## Table of band gaps for crystals that contain oxygen

The band gaps given here for 11 crystals that contain oxygen were calculated, with WC as the method and Quantum ESPRESSO as the code. The geometries used here come from an earlier relaxation with r2SCAN. The mean atomic mass is not a result of the calculations. It follows directly from the formula.

```
crystal             band gap (eV)  mean atomic mass (u)
HgO2 (Pa-3)                 0.000                  77.5
WO2 (Pbca)                  0.000                  71.9
BiO2 (P4_2/mnm)             0.000                  80.3
Sr2NbSnO6 (P4/mmm)          0.000                  48.3
W2S3O3 (Fmmm)               0.000                  64.0
CaFeSi2O6 (C2/c)            0.188                  24.8
SnO2 (Pbcn)                 1.213                  50.2
TaAgO3 (R-3c)               1.879                  67.4
SiGe3O8 (P2/m)              2.268                  31.2
MgZrTiO5 (Amm2)             3.030                  30.4
KAlC2O6 (R-3)               4.678                  18.6
```

In most cases, the crystal with the higher mean atomic mass has the smaller band gap. An example that does not fit is TaAgO3, whose mean atomic mass (67.4 u) is higher than that of Sr2NbSnO6 (48.3 u), although its band gap (1.879 eV) is larger than that of Sr2NbSnO6 (0.000 eV).